# Computed lattice parameter b and lattice parameter a for crystals of space group P2_1/c that contain nitrogen

We calculated the lattice parameter b and lattice parameter a of 7 crystals of space group P2_1/c that contain nitrogen with PBE, running the calculations in SIESTA. The table gathers the results.

\begin{tabular}{lrr}
\hline
crystal & b (Å) & a (Å) \\
\hline
TaNO & 5.06 & 5.002 \\
TiMoN & 6.03 & 5.005 \\
LiScN2F2 & 5.11 & 5.137 \\
LiScN2Cl2 & 6.54 & 5.222 \\
LiScBr2N2 & 7.25 & 5.231 \\
ZnGeN2 & 6.47 & 5.563 \\
MgGeN2 & 6.60 & 5.618 \\
\hline
\end{tabular}

As a rough rule, crystals with a larger lattice parameter a also tend to have a larger lattice parameter b. The trend breaks for LiScN2F2 and TiMoN: LiScN2F2 has a larger lattice parameter a (5.137 Å, against 5.005 Å for TiMoN), but the lattice parameter b of LiScN2F2 is smaller, at 5.11 Å against 6.03 Å. For lattice parameter b, the table runs from 5.06 Å for TaNO up to 7.25 Å for LiScBr2N2.